Calculated substitution energy, change in volume per atom, distance to the site's neighbours and density of states near the Fermi level are given for 14 point defects in crystals that contain zirconium, using PBE as implemented in the unnamed plane-wave code.

| crystal | crystal structure | defect | substitution energy (eV) | change in volume (%) | mean distance to neighbours (Å) | DOS within 0.4 eV of the Fermi level (states/eV per atom) |
|---|---|---|---|---|---|---|
| Zr2NbMoC4 | C2/m | N-doped, cell of 32 atoms | −1.32 | 0.0 | 2.331 | 0.34 |
| ZrTa6C7 | R-3m | N-doped, cell of 42 atoms | −1.19 | −0.2 | 2.302 | 0.31 |
| Zr5CuPb3 | P6_3/mcm | Au-doped, cell of 36 atoms | −0.52 | 0.8 | 2.854 | 0.79 |
| ZrTi2PdSi4 | Pm | Co-doped, cell of 32 atoms | 0.12 | −1.7 | 2.468 | 0.61 |
| Zr2Ni | I4/mcm | Ta-doped, cell of 24 atoms | 0.35 | −1.1 | 3.120 | 1.16 |
| Zr4WC5 | R-3m | Ta-doped, cell of 40 atoms | 0.40 | −0.5 | 2.264 | 0.23 |
| ZrHfCN | R3m | Ti-doped, cell of 28 atoms | 0.43 | −1.1 | 2.265 | 0.25 |
| ZrTiSi2 | Pmn2_1 | V-doped, cell of 32 atoms | 0.91 | −0.7 | 2.618 | 0.41 |
| ZrHfN2 | P-1 | C-doped, cell of 32 atoms | 1.10 | 0.5 | 2.272 | 0.31 |
| Zr3CN2 | C2/m | P-doped, cell of 24 atoms | 1.21 | 3.5 | 2.468 | 0.31 |
| Zr5C2N3 | R-3m | Cl-doped, cell of 40 atoms | 1.89 | 1.8 | 2.523 | 0.29 |
| Zr6CN3 | R3 | Cl-doped, cell of 40 atoms | 2.24 | 2.1 | 2.490 | 0.51 |
| Zr2HfTiSi4 | Pm | Mn-doped, cell of 32 atoms | 2.26 | −1.5 | 2.644 | 0.40 |
| ZrTi2N3 | I4/mmm | Mn-doped, cell of 30 atoms | 3.02 | 0.3 | 2.248 | 0.40 |

In general, distance to the site's neighbours and density of states near the Fermi level rise together in this set. For Cl-doped Zr5C2N3 and Mn-doped ZrTi2N3, the trend is reversed: 2.523 Å against 2.248 Å in distance to the site's neighbours, but 0.29 states/eV per atom against 0.40 states/eV per atom in density of states near the Fermi level, so the density of states near the Fermi level of Cl-doped Zr5C2N3 is lower. A further exception is Mn-doped Zr2HfTiSi4: its distance to the site's neighbours of 2.644 Å is larger than the 2.468 Å of Co-doped ZrTi2PdSi4, yet its density of states near the Fermi level of 0.40 states/eV per atom is lower than that of Co-doped ZrTi2PdSi4 (0.61 states/eV per atom). Densities of states near the Fermi level range from 0.23 states/eV per atom for Ta-doped Zr4WC5 to 1.16 states/eV per atom for Ta-doped Zr2Ni. Among the 7 crystals that contain carbon, the mean density of states near the Fermi level is 0.32 states/eV per atom. For all others it is 0.58 states/eV per atom.

Only neutral defects are treated, and each energy refers to exchange of atoms with the pure elements.